**Crystals of space group P-31m: lattice parameter c, transverse speed of sound and elastic constant C11**

Here we look at 7 crystals of space group P-31m. For each one, the lattice parameter c, transverse speed of sound and elastic constant C11 were calculated with r2SCAN, using VASP.

```
crystal,c (Å),transverse speed of sound (km/s),C11 (GPa)
SrPt2O6,5.300,2.213,204.34
SrPd2O6,5.385,2.532,184.17
PbSb2O6,5.406,2.659,241.71
SrAs2O6,5.465,3.687,299.88
Ta2N,4.937,3.184,501.96
SrNi2O6,5.510,2.903,188.36
PbAs2O6,5.524,3.090,291.92
```

In most cases, a crystal whose elastic constant C11 is higher also has a higher transverse speed of sound. Compared with SrPd2O6, SrPt2O6 has the higher elastic constant C11 (204.34 GPa against 184.17 GPa), yet its transverse speed of sound of 2.213 km/s is lower than the 2.532 km/s of SrPd2O6. The highest transverse speed of sound in this table is that of SrAs2O6, 3.687 km/s, while the lowest is that of SrPt2O6, 2.213 km/s. The series SrNi2O6 2.903 km/s, SrPd2O6 2.532 km/s, SrPt2O6 2.213 km/s changes just one element, going down a group of the periodic table. At each step, the transverse speed of sound decreases.